The table we put together listed the defect formation energy and maximum gap near the Fermi level of 7 oxygen interstitials in crystals that contain carbon, all calculated with PBEsol in Quantum ESPRESSO.

```
crystal  crystal structure                            defect  defect formation energy (eV)  max. gap near the Fermi level (eV)
Al2CS                  R3m  O interstitial, cell of 29 atoms                         -1.44                               0.814
GeSiC2              P6_3mc  O interstitial, cell of 33 atoms                          0.77                               1.712
K2PtC2               P-3m1  O interstitial, cell of 31 atoms                         -0.76                               0.525
ZrSiC2                 R3m  O interstitial, cell of 29 atoms                         -2.56                               0.929
SiC                 P6_3mc  O interstitial, cell of 49 atoms                          0.89                               1.436
NiCO3                 R-3c  O interstitial, cell of 41 atoms                          3.45                               0.320
SnC               wurtzite  O interstitial, cell of 37 atoms                          0.07                               0.953
```

Of all the crystals, the O interstitial in GeSiC2 had the largest maximum gap near the Fermi level, 1.712 eV, and the O interstitial in NiCO3 had the smallest maximum gap near the Fermi level, 0.320 eV. Knowing the maximum gap near the Fermi level of a crystal in this set told us little about its defect formation energy.

For the defects, we used neutral charge states and energies relative to the pure elements, with which atoms were exchanged.